Let's start with the table. It has 15 crystals that contain magnesium, and the density and volume per atom for each come from calculations with LDA in GPAW.

```
crystal          structure  density (g/cm³)  volume per atom (Å³)
MgAuSb        half-Heusler             8.73                 21.74
MgCd                  Pmma             5.84                 19.42
MgCd2AsP              P3m1             5.84                 20.21
MgCoO2                Pmmm             5.44                  8.80
Mg5CdTe6                C2             5.40                 25.61
Mg6ZnCdSe8            Cmmm             5.05                 19.63
Mg3Te2Se              C222             4.28                 26.30
MgSc2ZnAl2O8          Imm2             4.16                 10.31
Mg2TeSe               P3m1             3.70                 28.60
ScAlMgO4              Imma             3.66                 10.38
CaMgO2                R-3m             3.62                 11.05
BaMg2Si2            I4/mmm             3.55                 22.62
Na4Mg3ZnAs4          I-42m             3.49                 21.03
MgScB4                Immm             3.31                  9.41
LiMg2Ga            Heusler             2.99                 17.39
```

Among these crystals, MgAuSb has the highest density, 8.73 g/cm³, while LiMg2Ga has the lowest, 2.99 g/cm³. For volume per atom and density, there's no clear pattern across the table. It helps to write down the relation: density equals mean atomic mass over volume per atom. If we use u for mass and Å³ for volume, a factor of 1.6605 converts the result to g/cm³.